### Volume per atom, maximum atomic spin moment and formation energy of crystals of space group I4/mmm

Below you will find 8 crystals of space group I4/mmm, together with their volume per atom, maximum atomic spin moment and formation energy. These numbers were calculated using VASP and PBE+U. The mean atomic mass is included for comparison. It follows from the formula rather than from the calculations.

```
crystal      volume per atom (Å³)  mean atomic mass (u)  max. spin moment of an atom (μB)  formation energy (eV/atom)
Li2La2V3O10                 11.83                  35.6                               1.0                       -2.88
Sr2Cr2CoO6                  12.93                  39.5                               3.5                       -2.11
Ca3V2O5F2                   12.96                  28.3                               1.8                       -3.14
Sr5ScMn2O10                 14.18                  41.8                               3.5                       -2.85
Ba3Mn2O7                    14.35                  52.8                               3.5                       -2.53
RbK2Ni2F7                   15.00                  34.5                               1.8                       -2.71
Cs2CoPdF6                   18.66                  54.5                               2.9                       -2.33
Eu2ZnGa6Pb4                 26.16                 124.3                               6.8                       -0.22
```

As a rule, crystals with a higher mean atomic mass also have a larger maximum atomic spin moment, though there are exceptions. Not every pair follows this. The maximum atomic spin moment of Cs2CoPdF6 (2.9 μB) is smaller than that of Sr2Cr2CoO6 (3.5 μB), even though Cs2CoPdF6 has a higher mean atomic mass, 54.5 u against 39.5 u. The mean maximum atomic spin moment is 2.2 μB for the 3 crystals that contain fluorine, and 3.7 μB for those that do not.